**Computed median optical transition energy, extinction coefficient at 193 nm and effective hole mass of crystals that contain tin**

For 13 crystals that contain tin, the table gives the median optical transition energy, extinction coefficient at 193 nm and effective hole mass that VASP yields at the r2SCAN level.

\begin{tabular}{lrrrr}
\hline
crystal & structure & median optical transition energy (eV) & extinction coefficient at 193 nm & hole mass (mₑ) \\
\hline
ZnBeSn2As4 & I-42m & 3.78 & 2.479 & 0.1 \\
Ti2SnPbO6 & I4mm & 6.43 & 1.739 & 0.6 \\
Si5SnN8 & Pm & 9.91 & 0.427 & 1.2 \\
MgSn2SeS2 & I4/mmm & 3.18 & 1.878 & 0.2 \\
CdSnP2 & P-4m2 & 3.92 & 2.459 & 0.1 \\
Li8GeSnO8 & Amm2 & 10.25 & 0.313 & 1.6 \\
ZnSnP2 & I-42d & 4.32 & 2.540 & 0.2 \\
Mg2Ag4GeSnSe8 & C2 & 4.73 & 1.784 & 0.4 \\
ScTaSn2O6 & Fm-3m & 5.61 & 2.311 & 0.4 \\
Mg2SiSnAs4 & I-4 & 4.19 & 2.342 & 0.3 \\
Mg4ZnSnO6 & P-3m1 & 2.32 & 0.591 & 1.1 \\
TiSnF6 & Fm-3m & 6.34 & 1.665 & 0.7 \\
MgAg2SnSe4 & I-4 & 4.63 & 1.649 & 0.3 \\
\hline
\end{tabular}

Crystals with a higher extinction coefficient at 193 nm mostly have a smaller effective hole mass. An exception is Ti2SnPbO6, whose extinction coefficient at 193 nm of 1.739 is higher than that of MgAg2SnSe4 (1.649), while its effective hole mass, 0.6 mₑ, is larger than that of MgAg2SnSe4, 0.3 mₑ. At 2.540, the extinction coefficient at 193 nm of ZnSnP2 exceeds that of every other crystal here, and at 0.313, the extinction coefficient at 193 nm of Li8GeSnO8 falls below all the rest.